These are calculated values, not measured ones: band gaps for 8 crystals that contain selenium, computed with PBEsol using Quantum ESPRESSO 7.5. Before these calculations, the structures had been relaxed with PBE. The mean atomic mass column needs no calculation, since it is fixed by the formula.

| crystal | band gap (eV) | mean atomic mass (u) |
|---|---|---|
| Zn5Cd2SeS6 (R3m) | 0.552 | 59 |
| Zn5Te3Se2 (R3m) | 0.407 | 87 |
| Pb2SeS (R-3m) | 0.366 | 131 |
| ZnSn3Te3Se (R3m) | 0.301 | 110 |
| TaSe4 (P4/mcc) | 0.000 | 99 |
| Fe2TeSe (P-3m1) | 0.000 | 80 |
| Fe5CuSe6 (R-3) | 0.000 | 68 |
| NaPb2Se6I (Fm-3m) | 0.000 | 104 |

Split the table into the 3 crystals that contain zinc and the others: the mean band gap is 0.420 eV for the first group and 0.073 eV for the second. Sorting by band gap does not put the mean atomic mass in any recognizable order.